Calculated Young's modulus, lattice parameter b, formation energy and mean nearest-neighbour distance of crystals of space group I2_12_12_1

In the table, 6 crystals of space group I2_12_12_1 are listed together with their Young's modulus, lattice parameter b, formation energy and mean nearest-neighbour distance, obtained from r2SCAN calculations performed in the unnamed code.

```
crystal   Young's modulus (GPa)  b (Å)  formation energy (eV/atom)  mean nearest-neighbour distance (Å)
AlGaAsP                   124.9  5.571                       -0.59                                 2.39
GaInAsN                   119.2  5.365                       -0.12                                 2.18
GaInAsP                   101.9  5.794                       -0.42                                 2.45
ZnSiSbAs                  100.0  5.864                       -0.12                                 2.47
ZnGeSbP                    99.5  5.805                       -0.10                                 2.45
MgSiSbAs                   69.3  6.217                       -0.24                                 2.50
```

The Young's moduli roughly run against the lattice parameters b, with the lower Young's moduli found mostly among the crystals of larger lattice parameter b. This does not hold for AlGaAsP compared with GaInAsN. With a larger lattice parameter b, 5.571 Å versus 5.365 Å, AlGaAsP nonetheless has a higher Young's modulus, 124.9 GPa versus 119.2 GPa. A mean Young's modulus of 115.3 GPa is obtained for the 3 crystals that contain gallium, compared with 89.6 GPa for the others.